# Lattice parameter c, density and mean nearest-neighbour distance across crystals of space group P4/nbm

For this table we took 8 crystals of space group P4/nbm and ran PET-OMAD-S calculations in UPET to get their lattice parameter c, density and mean nearest-neighbour distance. The mean atomic mass in the table was not a calculated result. It followed directly from the formula.

| crystal | mean atomic mass (u) | c (Å) | density (g/cm³) | mean nearest-neighbour distance (Å) |
|---|---|---|---|---|
| VSbO4 | 39.45 | 4.7519 | 5.574 | 1.8456 |
| BiVO4 | 53.99 | 4.7766 | 7.188 | 1.8503 |
| HfTiO4 | 48.39 | 4.8414 | 7.846 | 1.9111 |
| ZrTiO4 | 33.85 | 4.8535 | 5.407 | 1.9128 |
| Ta4BC | 124.44 | 4.8950 | 15.881 | 2.4260 |
| HfSnO4 | 60.20 | 5.0077 | 9.037 | 2.0304 |
| ZrHfO4 | 55.62 | 5.0487 | 8.507 | 2.0708 |
| PtPb4 | 204.78 | 5.9656 | 12.657 | 2.9023 |

Looking down the density column, Ta4BC came out on top with 15.881 g/cm³, while ZrTiO4 was at the other end with 5.407 g/cm³. When we lined up mean atomic mass against density, the crystals with a higher mean atomic mass mostly had a higher density too, though not in every case. An exception we marked was BiVO4. Its mean atomic mass of 53.99 u was higher than the 48.39 u of HfTiO4, but its density of 7.188 g/cm³ came out lower than the 7.846 g/cm³ of HfTiO4. Even with heavier atoms, BiVO4 ended up less dense than HfTiO4, since its volume per atom was 12.5 Å³ and that of HfTiO4 was only 10.2 Å³.